# Gap between filled and empty levels, outward shift of the neighbours and defect formation energy computed for oxygen vacancies

The gap between filled and empty levels, outward shift of the neighbours and defect formation energy of 10 oxygen vacancies are given in the table. All of them were obtained from calculations with r2SCAN in the unnamed code.

```
crystal    crystal structure                                                                               defect  gap between filled and empty levels (eV)  mean outward shift of neighbours (Å)  defect formation energy (eV)
AgAuO                   Cmme                                                          O vacancy, cell of 23 atoms                                      1.14                                 -0.38                         0.767
MgZn2O3                I-4m2  O vacancy (next to 4 Zn), −2.4% biaxial strain in the (001) plane, cell of 29 atoms                                      2.76                                 -0.22                         4.032
Rb2SnO2           P2_12_12_1                                            O vacancy (4-fold site), cell of 39 atoms                                      1.48                                 -0.17                         4.069
Si2GeSnO8               Cmmm                             O vacancy (next to 1 O, 2 Si and 1 Sn), cell of 23 atoms                                      3.05                                 -0.21                         4.150
MgZnO2                    Cm                                            O vacancy (site 3 of 8), cell of 31 atoms                                      1.99                                 -0.07                         5.219
InBO3                   R-3c                                                          O vacancy, cell of 39 atoms                                      2.72                                 -0.09                         5.910
LuScSi2O7                 C2                                            O vacancy (site 1 of 4), cell of 32 atoms                                      3.13                                 -0.08                         6.387
Ba3Zr2O7              I4/mmm                                            O vacancy (site 3 of 3), cell of 23 atoms                                      0.00                                  0.10                         6.542
MgO                 wurtzite                                                          O vacancy, cell of 47 atoms                                      2.41                                  0.01                         6.699
ScAlO3                   R3c                                                          O vacancy, cell of 69 atoms                                      2.22                                 -0.01                         7.067
```

The outward shift of the neighbours is largest for the O vacancy in Ba3Zr2O7 (0.10 Å) and smallest for the O vacancy in AgAuO (-0.38 Å). There is a tendency for a higher defect formation energy to go with a larger outward shift of the neighbours. It is a tendency, not a strict rule. Compare the O vacancy in ScAlO3 with the O vacancy in Ba3Zr2O7: the defect formation energy is 7.067 eV for the O vacancy in ScAlO3 and 6.542 eV for the O vacancy in Ba3Zr2O7, so the O vacancy in ScAlO3 has the higher defect formation energy. Even so, its outward shift of the neighbours of -0.01 Å is smaller than the 0.10 Å of the O vacancy in Ba3Zr2O7.

We treat the defects as neutral, and the energies assume atoms are exchanged with the pure elements.